Here we summarize mBJ calculations in VASP of the effective electron mass and minimum direct gap for 12 crystals that contain rubidium. The crystal structures were relaxed beforehand with PBEsol. The mean atomic mass is not a result of the calculations. It follows directly from the formula.

| crystal | structure | electron mass (mₑ) | mean atomic mass (u) | minimum direct gap (eV) |
|---|---|---|---|---|
| CsRbPb2I6 | P4/mmm | 0.198 | 139.4 | 1.8 |
| RbLuTe2 | I4/mcm | 0.907 | 128.9 | 2.4 |
| CsRbSn2I6 | P4/mmm | 0.099 | 121.7 | 0.5 |
| Rb2GaInSe4 | I-42m | 0.464 | 83.9 | 3.0 |
| Rb2S | Pnma | 0.416 | 67.7 | 4.3 |
| CsRbF2 | P4/mmm | 0.735 | 64.1 | 8.2 |
| RbLaSn2O6 | I-42m | 0.353 | 55.8 | 2.8 |
| Rb3Ca2Cl7 | I4/mmm | 1.003 | 48.7 | 6.8 |
| RbH | rock salt | 0.604 | 43.2 | 5.5 |
| RbNaI2O8 | R-3m | 0.999 | 40.9 | 5.0 |
| RbNaH2O2 | Pm | 0.663 | 23.7 | 6.6 |
| RbBe2BO3F2 | R32 | 0.648 | 22.3 | 9.9 |

On the whole, a higher mean atomic mass goes with a smaller minimum direct gap, but not in every case. The trend does not hold for CsRbF2 and RbNaI2O8. With 64.1 u against 40.9 u, CsRbF2 has the higher mean atomic mass, and still its minimum direct gap, at 8.2 eV, is larger than that of RbNaI2O8, at 5.0 eV. Rb2S and RbLaSn2O6 also go against the tendency. The mean atomic mass of Rb2S is higher (67.7 u against 55.8 u), but its minimum direct gap (4.3 eV) is larger than that of RbLaSn2O6 (2.8 eV). Taking only the 3 crystals that contain iodine, the mean minimum direct gap is 2.4 eV. The remaining crystals average 5.5 eV. The minimum direct gap spans from 0.5 eV for CsRbSn2I6 to 9.9 eV for RbBe2BO3F2. One caution: calculations of this type do not show which of these crystals can be made, and some of them exist only on paper.